Formation energy and density of crystals of space group Cmm2

The table below lists the formation energy and density of 6 crystals of space group Cmm2. All values were calculated with PBE in CP2K 2026.2.

| crystal | formation energy (eV/atom) | density (g/cm³) |
|---|---|---|
| TaNbW2O8 | −2.2538 | 9.148 |
| TaNbMo2O8 | −2.2351 | 7.082 |
| CrWO6 | −1.8141 | 5.094 |
| TaNbW2S8 | −0.7200 | 6.277 |
| WMoO6 | −2.0740 | 5.423 |
| AlIn3Sb2As2 | −0.1851 | 5.036 |

In this table, a higher density mostly comes with a lower formation energy. We should read this as a tendency, since not every pair of crystals follows it. TaNbW2S8 does not follow this pattern. Its density of 6.277 g/cm³ is higher than the 5.094 g/cm³ of CrWO6, yet its formation energy, −0.7200 eV/atom, is higher than that of CrWO6 (−1.8141 eV/atom).

The formation energy spans a range from −2.2538 eV/atom for TaNbW2O8 up to −0.1851 eV/atom for AlIn3Sb2As2. These are the lowest and highest values in the table. Looking only at the density, we could hardly tell CrWO6 (5.094 g/cm³) from AlIn3Sb2As2 (5.036 g/cm³). Their formation energy, however, is clearly different, with −1.8141 eV/atom for CrWO6 and −0.1851 eV/atom for AlIn3Sb2As2.

With PBE, calculated volumes are usually a little larger than measured ones. The densities are therefore slightly too low.